The following table presents calculated values of the Fermi velocity, density of states near the Fermi level and volume per atom for 7 crystals that contain palladium. The calculations were performed in the unnamed plane-wave code with LDA.

| crystal | structure | mean Fermi velocity (×10⁵ m/s) | DOS within 0.2 eV of the Fermi level (states/eV per atom) | volume per atom (Å³) |
|---|---|---|---|---|
| YPdSn | half-Heusler | 2.6 | 1.204 | 22.8 |
| FePd | CsCl type | 2.8 | 1.508 | 13.0 |
| NiCuPdSb | Pmmm | 4.6 | 0.664 | 13.7 |
| NiCuPdSn | Pmmm | 6.1 | 0.414 | 13.5 |
| Au2PdPt | P-6m2 | 6.3 | 0.548 | 15.5 |
| PdGe | NiAs type | 7.2 | 0.506 | 16.2 |
| PdGeAs | half-Heusler | 7.3 | 0.533 | 17.8 |

Within this table, the Fermi velocity and the volume per atom show no clear relation to each other. The largest volume per atom in the table belongs to YPdSn, at 22.8 Å³, while the smallest is that of FePd, at 13.0 Å³.